The table below gives calculated minimum direct gaps for 9 crystals that contain nitrogen, obtained with LDA as implemented in SIESTA 5.4.2. Structures were taken as relaxed with PBE prior to the calculations reported here. The mean atomic mass is not a calculated result. It follows directly from the chemical formula.

```
crystal    structure  mean atomic mass (u)  minimum direct gap (eV)
Zr3Hf3N8        Imm2                    66                    0.763
Y2Sc2InN5        R3m                    45                    1.141
InAlN2        Pmn2_1                    42                    1.125
Sc2InN3       I4/mmm                    41                    0.460
Sc4AlInN6       C2/m                    34                    1.047
Si3Ge3N8          Pm                    30                    3.327
Sc2AlN3        P-3m1                    26                    1.756
MgSiN2         I-42d                    20                    3.606
Si3N4          Fd-3m                    20                    3.183
```

On the whole, minimum direct gap and mean atomic mass move in opposite directions: where the minimum direct gap is larger, the mean atomic mass tends to be lower. One counter-example is Y2Sc2InN5, whose minimum direct gap of 1.141 eV is larger than the 0.460 eV of Sc2InN3. Even so, its mean atomic mass is higher, at 45 u compared with 41 u. Averaged over the 3 entries that contain silicon, the minimum direct gap is 3.372 eV, compared with 1.049 eV for the rest.